# Results for cobalt-doped crystals: distance to the site's neighbours and substitution energy

Below are the distance to the site's neighbours and substitution energy of 14 cobalt-doped crystals. All values come from calculations with PET-OMat-S in UPET.

| crystal | crystal structure | defect | mean distance to neighbours (Å) | substitution energy (eV) |
|---|---|---|---|---|
| Ag | hcp | Co-doped, cell of 36 atoms | 2.8828 | 1.4 |
| InPd5As | P4/mmm | Co-doped, cell of 28 atoms | 2.8372 | 1.6 |
| PtRu | R-3m | Co-doped, +1% biaxial strain in the (0001) plane, cell of 32 atoms | 2.7354 | 0.0 |
| Ir | fcc | Co-doped, cell of 27 atoms | 2.7136 | 0.1 |
| NbRu3 | P4/mmm | Co-doped, −1.6% biaxial strain in the (001) plane, cell of 32 atoms | 2.7027 | -0.1 |
| Mn3Al10 | P6_3/mmc | Co-doped, cell of 26 atoms | 2.6173 | -0.4 |
| YIr2 | cubic Laves | Co-doped, cell of 24 atoms | 2.6106 | 0.8 |
| TaAl5Rh4 | P4/mmm | Co-doped, cell of 40 atoms | 2.6006 | 2.4 |
| NiPtSi2 | Pmn2_1 | Co-doped, cell of 32 atoms | 2.5775 | -0.2 |
| Ni2Si | Pnma | Co-doped, cell of 24 atoms | 2.5435 | 0.1 |
| MnNi9Pt2 | Cmmm | Co-doped, cell of 24 atoms | 2.5086 | 0.4 |
| NiAs2 | Pnnm | Co-doped, cell of 24 atoms | 2.3506 | -0.1 |
| Si3Sn | R3m | Co-doped, cell of 28 atoms | 2.3449 | 1.4 |
| Si13Sn | R3 | Co-doped, cell of 28 atoms | 2.3074 | 1.7 |

No crystal in the table has a distance to the site's neighbours above that of Co-doped Ag, which is 2.8828 Å, and none has one below that of Co-doped Si13Sn, which is 2.3074 Å. No clear connection between the substitution energy and the distance to the site's neighbours can be read from this table. If we take only the 4 crystals that contain silicon, the mean distance to the site's neighbours is 2.4433 Å. The crystals outside this group give a mean of 2.6559 Å. All defects are taken as neutral. Their energies refer to atoms exchanged with the pure elements.